## Computed Poisson's ratio, elastic constant C11 and minimum direct gap for a set of crystals of two elements

Listed below are 10 crystals of two elements with their Poisson's ratio, elastic constant C11 and minimum direct gap, as obtained from r2SCAN calculations in the unnamed code.

```
crystal    structure  Poisson's ratio  C11 (GPa)  minimum direct gap (eV)
SiGe5          P-3m1           0.1938      162.1                    0.562
TaN           I4_1md           0.1987      782.1                    1.063
WO3           P6/mmm           0.2386      406.1                    1.746
CdTe        wurtzite           0.3469       59.3                    1.213
IrAs3           Im-3           0.2233      284.9                    0.391
ZnS           P6_3mc           0.3029      129.3                    2.721
NbN           I4_1md           0.2035      726.4                    0.849
SnSe2          Fd-3m           0.2373       59.0                    0.802
MgO         P4_2/mnm           0.3441      131.7                    4.171
ZnTe     zinc blende           0.2832       71.6                    1.789
```

The largest minimum direct gap in the table is found for MgO (4.171 eV), the smallest for IrAs3 (0.391 eV). The minimum direct gap and the Poisson's ratio largely increase together: the higher the Poisson's ratio, the larger the minimum direct gap in most cases.

One deviation is found for CdTe and ZnS. The Poisson's ratio is 0.3469 for CdTe and 0.3029 for ZnS, while the minimum direct gap is 1.213 eV and 2.721 eV, so the minimum direct gap of CdTe is smaller despite its higher Poisson's ratio. Likewise, a higher Poisson's ratio is obtained for IrAs3 than for TaN (0.2233 against 0.1987), while the minimum direct gap of IrAs3, at 0.391 eV, is smaller than the 1.063 eV computed for TaN. The Poisson's ratio of CdTe is 0.3469 and that of MgO is 0.3441, so the two are close in this respect. Their minimum direct gap, however, is 1.213 eV and 4.171 eV respectively.